Here are 15 crystals of space group Imm2, each with its minimum optical phonon frequency, formation energy and mean nearest-neighbour distance as calculated with PET-OMat-S in UPET.

| crystal | min. optical phonon at Γ (cm⁻¹) | formation energy (eV/atom) | mean nearest-neighbour distance (Å) |
|---|---|---|---|
| ZrNb2Cr2N5 | -174 | -0.902 | 2.126 |
| TiNbCrN3 | -132 | -1.027 | 2.083 |
| ZrTi2Nb2N5 | -94 | -1.431 | 2.161 |
| SbAsTe2Se | -65 | 0.053 | 2.867 |
| Hg5Te4Se | 19 | -0.164 | 2.814 |
| Cd5TeSe3S | 30 | -0.584 | 2.680 |
| MgCd2Te2S | 35 | -0.687 | 2.694 |
| MgCd2Se2S | 44 | -0.858 | 2.558 |
| In3SbP2 | 49 | -0.164 | 2.627 |
| Ga7As2P3N2 | 54 | -0.235 | 2.260 |
| Zn3TeSeS | 54 | -0.630 | 2.476 |
| Ni2PdPt2 | 68 | -0.020 | 2.561 |
| CoPtRuSi6 | 83 | -0.419 | 2.349 |
| Fe2CoNi | 91 | 0.041 | 2.482 |
| HfTiVN3 | 124 | -1.523 | 2.110 |

The highest formation energy belongs to SbAsTe2Se (0.053 eV/atom), the lowest formation energy to HfTiVN3 (-1.523 eV/atom). Ordering the crystals by rising mean nearest-neighbour distance puts them roughly in order of rising formation energy too.

MgCd2Te2S and Fe2CoNi are an exception. MgCd2Te2S has a larger mean nearest-neighbour distance than Fe2CoNi (2.694 Å and 2.482 Å), but a lower formation energy (-0.687 eV/atom and 0.041 eV/atom). Zn3TeSeS and Fe2CoNi have nearly the same mean nearest-neighbour distance (2.476 Å and 2.482 Å) but clearly different formation energy (-0.630 eV/atom and 0.041 eV/atom). Negative values in the table are imaginary frequencies. Where one shows up, the structure is not stable as given.